VASP was used with HSE06 to calculate mean nearest-neighbour distance, Fermi velocity and density of states near the Fermi level. The calculations cover 7 crystals that contain titanium. The table below gives the results. Mean atomic masses are taken from the chemical formulas. They are not outputs of the calculations.

<table>
<tr><th>crystal</th><th>mean atomic mass (u)</th><th>mean nearest-neighbour distance (Å)</th><th>mean Fermi velocity (×10⁵ m/s)</th><th>DOS within 0.2 eV of the Fermi level (states/eV per atom)</th></tr>
<tr><td>TiPt (CsCl type)</td><td>121</td><td>2.7340</td><td>5.425</td><td>0.9</td></tr>
<tr><td>TiNbN2 (P4/mmm)</td><td>42</td><td>2.1473</td><td>11.110</td><td>0.3</td></tr>
<tr><td>TiP (rock salt)</td><td>39</td><td>2.4699</td><td>7.391</td><td>0.5</td></tr>
<tr><td>TiSi (CsCl type)</td><td>38</td><td>2.6717</td><td>3.420</td><td>1.0</td></tr>
<tr><td>TiSi2 (I4/mmm)</td><td>35</td><td>2.6074</td><td>7.012</td><td>0.5</td></tr>
<tr><td>TiAl3 (I4/mmm)</td><td>32</td><td>2.6987</td><td>7.139</td><td>0.3</td></tr>
<tr><td>TiAl3 (Cu3Au type)</td><td>32</td><td>2.7962</td><td>6.402</td><td>0.5</td></tr>
</table>

The Fermi velocity is highest for TiNbN2 (11.110 ×10⁵ m/s) and lowest for TiSi (3.420 ×10⁵ m/s). As a rule, the Fermi velocity is lower in crystals whose density of states near the Fermi level is higher. Compare TiP with TiAl3 (I4/mmm). The density of states near the Fermi level is 0.5 states/eV per atom for TiP and 0.3 states/eV per atom for TiAl3 (I4/mmm), so it is higher for TiP. The Fermi velocity is 7.391 ×10⁵ m/s for TiP and 7.139 ×10⁵ m/s for TiAl3 (I4/mmm), which is higher for TiP.